A table of crystals of space group P3m1 with their elastic constant C44, bulk modulus and elastic constant C33

We consider 10 crystals of space group P3m1. Their elastic constant C44, bulk modulus and elastic constant C33, given in the table, are results of Stillinger-Weber calculations carried out in LAMMPS.

```
crystal        C44 (GPa)  bulk modulus (GPa)  C33 (GPa)
Zn3Cd5SeS7            34                  72     130.80
Cd2HgS3               32                  63     117.93
Zn4Hg4TeSe3S4         25                  70     112.52
Hg8SeS7               21                  66     103.86
Zn2Hg2Te2SeS          21                  58      96.88
ZnCd2S3               35                  74     133.47
Hg3TeSeS              16                  51      82.31
Zn6Te2SeS3            27                 100     125.44
Zn2CdHg3Se6           18                  57      86.08
Zn6TeSe5              24                  73     101.99
```

A higher bulk modulus is generally accompanied by a higher elastic constant C33 in this table. Consider, as a counterexample, Zn6TeSe5 and Cd2HgS3. The bulk modulus is 73 GPa for Zn6TeSe5 and 63 GPa for Cd2HgS3, whereas the elastic constant C33 is 101.99 GPa and 117.93 GPa, so the elastic constant C33 of Zn6TeSe5 is lower despite its higher bulk modulus. If we separate the 6 crystals that contain mercury from the rest, we find a mean bulk modulus of 61 GPa for them and of 80 GPa for the others. With bulk moduli of 72 GPa and 73 GPa, Zn3Cd5SeS7 and Zn6TeSe5 are almost alike in this respect, yet the elastic constant C33 is 130.80 GPa for the one and 101.99 GPa for the other.